Maximum atomic spin moment and change in volume per atom for a set of point defects in crystals that contain arsenic

Below are maximum atomic spin moment and change in volume per atom of 6 point defects in crystals that contain arsenic, calculated with HSE06 using the unnamed code.

\begin{tabular}{lrrrr}
\hline
crystal & crystal structure & defect & max. spin moment of an atom (μB) & change in volume (\%) \\
\hline
Mg2AsN3 & Cmc2\_1 & S-doped, cell of 48 atoms & 0.22 & 3.116 \\
LaAsO4 & I4\_1/a & Ge-doped, cell of 24 atoms & 0.24 & 0.810 \\
AlAs & zinc blende & Nb-doped, cell of 54 atoms & 1.31 & 0.678 \\
BaNi2As2O8 & R-3 & Ge-doped, cell of 52 atoms & 1.75 & 0.344 \\
InAs & zinc blende & 6.25\% Nb & 1.36 & -0.553 \\
SrPdAs & P6\_3/mmc & Co-doped, cell of 24 atoms & 2.17 & -0.648 \\
\hline
\end{tabular}

At the top of the range in change in volume per atom stands S-doped Mg2AsN3 with 3.116 %. At the bottom stands Co-doped SrPdAs with -0.648 %. Crystals with a larger change in volume per atom mostly have a smaller maximum atomic spin moment. The trend does not hold for Ge-doped BaNi2As2O8 and InAs with 6.25% Nb. Although the change in volume per atom of Ge-doped BaNi2As2O8 is larger (0.344 % versus -0.553 %), its maximum atomic spin moment is larger (1.75 μB versus 1.36 μB).